## Crystals that contain cobalt: longitudinal speed of sound and elastic constant C33

We calculated the longitudinal speed of sound and elastic constant C33 of 15 crystals that contain cobalt with MACE-MPA-0, using MACE. The results are shown in the table below. We should keep in mind that the mean atomic mass is not a calculated result. It is simply read off from the formula.

| crystal | structure | mean atomic mass (u) | longitudinal speed of sound (km/s) | C33 (GPa) |
|---|---|---|---|---|
| HfCo6Si2Ge4 | P-6m2 | 68 | 5.94 | 442.3 |
| Co3Ni4Cu | P3m1 | 59 | 5.83 | 345.5 |
| TiTaCo | P3m1 | 96 | 4.20 | 188.5 |
| TiAl3Co3Mo | R-3m | 50 | 5.98 | 284.0 |
| CoPdSn4 | P4/mmm | 107 | 3.79 | 132.2 |
| Ta2Al3Co | R-3m | 84 | 5.81 | 334.4 |
| CoAuSn2 | P-3m1 | 123 | 3.81 | 189.8 |
| CoNiMo | I4mm | 71 | 5.39 | 218.3 |
| CoNiPtRu | P4mm | 103 | 5.24 | 280.2 |
| NbCo2Ru | P4/mmm | 78 | 6.04 | 273.6 |
| Ta5Co11 | P4mm | 97 | 4.99 | 261.0 |
| CoNi2Cu | P3m1 | 60 | 5.58 | 319.6 |
| TiTaNbCo9 | P4mm | 71 | 6.00 | 289.2 |
| Co3CuAg2 | P3m1 | 76 | 4.56 | 205.2 |
| Co2NiCu3 | P-3m1 | 61 | 5.22 | 289.2 |

The crystal with the highest elastic constant C33 is HfCo6Si2Ge4 (442.3 GPa), and the one with the lowest elastic constant C33 is CoPdSn4 (132.2 GPa). There is a tendency in the table: where the longitudinal speed of sound is higher, the elastic constant C33 is usually higher as well. It is a tendency, not a strict law, so some crystals may not follow it.

NbCo2Ru does not follow this pattern. Its longitudinal speed of sound of 6.04 km/s is higher than the 5.81 km/s of Ta2Al3Co, yet its elastic constant C33, 273.6 GPa, is lower than that of Ta2Al3Co (334.4 GPa). Let us look at one more case that does not follow the pattern. For TiAl3Co3Mo the longitudinal speed of sound is 5.98 km/s and for CoNi2Cu it is 5.58 km/s, so TiAl3Co3Mo has the higher longitudinal speed of sound. Even so, its elastic constant C33 of 284.0 GPa is lower than the value of 319.6 GPa for CoNi2Cu.